### Calculated density of states near the Fermi level and defect formation energy for point defects in crystals that contain tellurium

We calculated density of states near the Fermi level and defect formation energy for 20 point defects in crystals that contain tellurium. The runs used PBE+D3(BJ) in GPAW. Results are in the table.

```
crystal     crystal structure                                                                        defect  DOS within 0.4 eV of the Fermi level (states/eV per atom)  defect formation energy (eV)
Hf2TeSe2S                P3m1                                    Se vacancy (site 2 of 2), cell of 23 atoms                                                       0.34                          3.93
ZrMoTeS3                 P3m1                             Mo-on-Zr antisite (site 2 of 2), cell of 36 atoms                                                       0.30                          2.10
ZrTeSe                  P-6m2                                           Te-on-Se antisite, cell of 24 atoms                                                       0.53                          0.61
TiTeSe                  P-3m1          Ti vacancy, +1% biaxial strain in the (0001) plane, cell of 23 atoms                                                       0.62                          3.59
ScSbTeSe2                 R3m                            Te-on-Se antisite (next to 6 Sb), cell of 30 atoms                                                       0.20                          0.57
VMoTeS3                  P3m1                              Te-on-S antisite (site 3 of 3), cell of 24 atoms                                                       0.39                          0.95
NiTe2               CdI2 type                                                  Te vacancy, cell of 26 atoms                                                       0.56                          1.73
Hf2Te3Se                 P3m1                          Hf vacancy (next to 3 Se and 3 Te), cell of 23 atoms                                                       0.36                          3.81
Pt2TeSe2S                  Pm                     Pt vacancy (next to 2 S, 3 Se and 1 Te), cell of 23 atoms                                                       0.35                          1.87
P4Te3                    R-3m                                     P vacancy (6-fold site), cell of 27 atoms                                                       0.32                         -0.09
NiPtTe2                   R3m                                                  Ni vacancy, cell of 27 atoms                                                       0.51                          0.82
PtTeS                    P3m1                                                  Pt vacancy, cell of 26 atoms                                                       0.36                          1.92
GaTe                 P6_3/mmc                                             Li interstitial, cell of 33 atoms                                                       0.11                         -0.48
HfTiTe4                 P-3m1                                   Te vacancy (next to 3 Hf), cell of 23 atoms                                                       0.51                          3.27
Zr2TeSeS2                P3m1                                            S-on-Te antisite, cell of 24 atoms                                                       0.42                         -1.19
TaTe2                    C2/m                                              O interstitial, cell of 28 atoms                                                       0.38                         -0.89
Pt4Te4Se3S               P3m1                                             Cu interstitial, cell of 37 atoms                                                       0.38                          1.00
ZrSnTe4                  P2/m                   Sn-on-Te antisite (next to 2 Sn and 1 Zr), cell of 24 atoms                                                       0.42                          0.31
Pt3TeSe5                   Cm                                    Se vacancy (site 5 of 5), cell of 26 atoms                                                       0.37                          2.35
ZrTe2               CdI2 type  Zr interstitial, −0.75% biaxial strain in the (0001) plane, cell of 28 atoms                                                       0.42                         -0.95
```

- Knowing the density of states near the Fermi level of a crystal in this table does not help predict its defect formation energy.
- The 3 crystals that contain hafnium have a mean defect formation energy of 3.67 eV. The others average 0.84 eV.
- The defect formation energy ranges from -1.19 eV for the S-on-Te antisite in Zr2TeSeS2 to 3.93 eV for the Se vacancy in Hf2TeSe2S.

Each defect is neutral. Its energy counts atoms as exchanged with the pure elements.